Computed bulk modulus, effective hole mass, band gap and density for crystals of space group Cm

This table brings together 10 crystals of space group Cm and their bulk modulus, effective hole mass, band gap and density. The numbers come from PBE calculations run in VASP 6.6.1.

| crystal | bulk modulus (GPa) | hole mass (mₑ) | band gap (eV) | density (g/cm³) |
|---|---|---|---|---|
| Rb2K2Se3S3 | 13 | 2.48 | 0.852 | 2.976 |
| Al3Ga2InP6 | 76 | 0.27 | 1.549 | 3.326 |
| Al4SbAs2P | 65 | 0.23 | 0.944 | 3.497 |
| Al6SbAs4P | 66 | 0.24 | 1.278 | 3.531 |
| Al3GaSbAs2P | 63 | 0.18 | 0.546 | 3.854 |
| Al6Sb5P | 54 | 0.20 | 0.972 | 3.901 |
| Zn2Cd3TeSe4 | 47 | 0.16 | 0.579 | 5.337 |
| ZnCdHgS3 | 57 | 0.22 | 0.635 | 5.423 |
| Y2ScInN4 | 160 | 0.55 | 0.988 | 6.020 |
| ZrTiPb2O6 | 101 | 0.57 | 2.847 | 7.597 |

No crystal here goes above the bulk modulus of Y2ScInN4, which is 160 GPa, or below that of Rb2K2Se3S3, which is 13 GPa. The bulk modulus and the band gap mostly go up together in this table: a higher bulk modulus usually comes with a larger band gap. Not every crystal fits, though. Al3GaSbAs2P has a higher bulk modulus than Rb2K2Se3S3 (63 GPa against 13 GPa), yet a smaller band gap (0.546 eV against 0.852 eV). Comparing Y2ScInN4 with Al3Ga2InP6 gives a further exception. Although Y2ScInN4 has the higher bulk modulus of the two (160 GPa versus 76 GPa), its band gap is smaller: 0.988 eV for Y2ScInN4 and 1.549 eV for Al3Ga2InP6.

Calculations of this kind do not tell us whether all of these crystals can actually be made. Some of them exist only on paper.